### Table of volume per atom and density for crystals of two elements

The volume per atom and density in this table rest on calculations with PBE in the unnamed plane-wave code and cover 13 crystals of two elements. The mean atomic mass listed here derives from the formula and needs no calculation.

| crystal | volume per atom (Å³) | mean atomic mass (u) | density (g/cm³) |
|---|---|---|---|
| SiC5 (R32) | 13.92 | 15 | 1.8 |
| Rb3Ag (P-6m2) | 70.31 | 91 | 2.2 |
| Sc5Mo (F-43m) | 35.12 | 53 | 2.5 |
| Si2C (Fmmm) | 13.17 | 23 | 2.9 |
| AsP2 (P-4m2) | 25.43 | 46 | 3.0 |
| CaF2 (R-3m) | 13.94 | 26 | 3.1 |
| ZnS (I-4m2) | 19.79 | 49 | 4.1 |
| B12Bi (Fm-3m) | 8.46 | 26 | 5.1 |
| GeSe (Pnma) | 24.56 | 76 | 5.1 |
| LaTe4 (F-43m) | 37.87 | 130 | 5.7 |
| Bi2Te (P42_12) | 40.46 | 182 | 7.5 |
| ScTa3 (P4/mmm) | 19.50 | 147 | 12.5 |
| PtH3 (Cu3Au type) | 6.49 | 50 | 12.7 |

- The volume per atom and the mean atomic mass mostly rise together: a larger volume per atom usually comes with a higher mean atomic mass.
- Sc5Mo runs against this trend. Its volume per atom is larger than that of ScTa3 (35.12 Å³ against 19.50 Å³), yet its mean atomic mass is lower (53 u against 147 u).
- A similar volume per atom does not mean a similar mean atomic mass: ZnS has 19.79 Å³ and 49 u, ScTa3 has 19.50 Å³ and 147 u.
- The volume per atom ranges from 6.49 Å³ for PtH3 to 70.31 Å³ for Rb3Ag.